Below: basal-plane product of resistivity and mean free path and basal-plane Drude plasma energy for 8 crystals of two elements, as calculated with WC in SIESTA. The mean atomic mass in the table was not calculated in these runs. It follows from the formula.

| crystal | structure | basal-plane product of resistivity and mean free path (×10⁻¹⁶ Ω m²) | basal-plane Drude plasma energy (eV) | mean atomic mass (u) |
|---|---|---|---|---|
| AlAg | P4/mmm | 8.1 | 8.33 | 67 |
| CuPt | WC type | 6.8 | 7.78 | 129 |
| AuPd | P4/mmm | 8.4 | 6.64 | 152 |
| LiAg | I4_1/amd | 12.0 | 6.30 | 57 |
| PdTe2 | CdI2 type | 12.1 | 5.96 | 121 |
| Na2Li | P-3m1 | 13.4 | 5.95 | 18 |
| CaSi2 | CdI2 type | 27.2 | 3.58 | 32 |
| SrSi2 | CdI2 type | 28.1 | 3.56 | 48 |

SrSi2 came out with the largest basal-plane product of resistivity and mean free path (28.1 ×10⁻¹⁶ Ω m²), while CuPt had the smallest basal-plane product of resistivity and mean free path (6.8 ×10⁻¹⁶ Ω m²). The table showed a tendency for the basal-plane Drude plasma energy to be lower in crystals whose basal-plane product of resistivity and mean free path was larger. AlAg and CuPt were one exception. Although AlAg had the larger basal-plane product of resistivity and mean free path (8.1 ×10⁻¹⁶ Ω m², against 6.8 ×10⁻¹⁶ Ω m² for CuPt), its basal-plane Drude plasma energy of 8.33 eV was higher than the 7.78 eV of CuPt.